Band gaps for a set of crystals that contain tellurium

Calculations with HSE06 in VASP 6.6.1 were carried out for 18 crystals that contain tellurium, and the resulting band gaps are tabulated below. Prior to these calculations, each crystal structure was relaxed with PBE. The mean atomic mass is included for reference. It is fixed by the formula and does not come from the calculations.

| crystal | band gap (eV) | mean atomic mass (u) |
|---|---|---|
| CdTe (rock salt) | 0.000 | 120 |
| NbSbTe8 (P422) | 0.000 | 124 |
| Hg2TeSe (R3m) | 0.000 | 152 |
| Na2Au2TeSe (Amm2) | 0.000 | 108 |
| MgSnTeSe (P4/mmm) | 0.000 | 87 |
| MnCrTe2 (P4/mmm) | 0.000 | 91 |
| AgTe (NiAs type) | 0.000 | 118 |
| Sn5Te3SeS (I4mm) | 0.225 | 109 |
| Sn8Te3Se3S2 (Pmm2) | 0.252 | 102 |
| Zn4Hg4Te3SeS4 (P3m1) | 0.657 | 103 |
| InAgTeS (P1) | 0.782 | 96 |
| Pb3TeSe2 (C2/m) | 0.960 | 151 |
| La4Te3N2 (Pnnm) | 1.302 | 107 |
| Pb6TeSe5 (P3m1) | 1.424 | 147 |
| Zn2Pb2TeS3 (P3m1) | 1.425 | 96 |
| YbTe (rock salt) | 2.177 | 150 |
| Mg6TeSe5 (P3m1) | 2.424 | 56 |
| Rb2Te (antifluorite) | 2.628 | 100 |

When the mean atomic mass is compared with the band gap, no consistent pattern is found for these crystals.